This table gathers the Debye temperature, volume per atom and Poisson's ratio of 6 crystals that contain oxygen, all computed at the MACE-MPA-0+D3(BJ) level with MACE.

\begin{tabular}{lrrrr}
\hline
crystal & structure & elastic Debye temperature (K) & volume per atom (Å³) & Poisson's ratio \\
\hline
Mg2ZrHfTi2O10 & Cm & 523.85 & 12.53 & 0.3104 \\
CaPbO3 & R-3 & 356.41 & 14.50 & 0.3224 \\
AlInO3 & R-3 & 593.49 & 10.62 & 0.2991 \\
Mg4GeSnO8 & P2/m & 660.63 & 10.58 & 0.2420 \\
Na2ScH4ClO4 & P4/nmm & 285.48 & 13.32 & 0.3707 \\
SrLi2TaNbO7 & P4/mmm & 520.48 & 12.05 & 0.2445 \\
\hline
\end{tabular}

As a rule, though not without exceptions, the Debye temperature falls as the volume per atom rises. The trend fails for Mg2ZrHfTi2O10 against SrLi2TaNbO7: Mg2ZrHfTi2O10 leads in volume per atom (12.53 Å³ against 12.05 Å³), but its Debye temperature is higher (523.85 K against 520.48 K). The spread in Debye temperature is bounded by Na2ScH4ClO4, at 285.48 K, and Mg4GeSnO8, at 660.63 K.